We calculated density of states near the Fermi level and maximum shift of a host atom for 14 point defects in crystals that contain molybdenum with PBEsol. VASP was used for all runs. The results are listed below.

```
crystal,crystal structure,defect,DOS within 0.4 eV of the Fermi level (states/eV per atom),max. shift of a host atom (Å)
Al10WMo,P312,"Al vacancy (site 3 of 5), cell of 47 atoms",0.25,0.109
RuMo3Si8,Cmmm,"Mo vacancy (site 1 of 2), cell of 23 atoms",0.37,0.179
OsMo3,Pm-3n,"Mo vacancy, cell of 31 atoms",0.93,0.149
PtMo3,Pm-3n,"Pt-on-Mo antisite, cell of 32 atoms",0.90,0.070
Ti3Al8Mo,Imm2,"Ti-on-Al antisite (site 1 of 8), cell of 24 atoms",0.58,0.032
TiMoSi4,P2/c,"Mo vacancy, cell of 23 atoms",0.36,0.158
TaMoN2,P-3m1,"C interstitial, cell of 37 atoms",0.37,0.298
TiAl6Mo,C2/m,"Mo-on-Al antisite (next to 8 Al, 2 Mo and 2 Ti), cell of 24 atoms",0.42,0.105
Al5CuWMo,P4/mmm,"Mo vacancy, cell of 31 atoms",0.25,0.146
MoP,P6_3/mmc,"Mo vacancy (site 2 of 2), cell of 31 atoms",0.42,0.077
MoSiC2,R3m,"Mo interstitial, cell of 29 atoms",0.41,1.137
WMoSi4,C2/m,"W-on-Mo antisite, cell of 36 atoms",0.12,0.004
AlGaMo6,Pm-3,"Al-on-Ga antisite, cell of 32 atoms",0.43,0.003
MoB2,R-3m,"Mo vacancy, cell of 23 atoms",0.29,0.063
```

The highest density of states near the Fermi level is found for the Mo vacancy in OsMo3, with 0.93 states/eV per atom. The lowest is found for the W-on-Mo antisite in WMoSi4, with 0.12 states/eV per atom. For these crystals, the density of states near the Fermi level and the maximum shift of a host atom appear unrelated. The mean density of states near the Fermi level is 0.21 states/eV per atom for crystals that contain tungsten, of which there are 3. For the rest it is 0.50 states/eV per atom.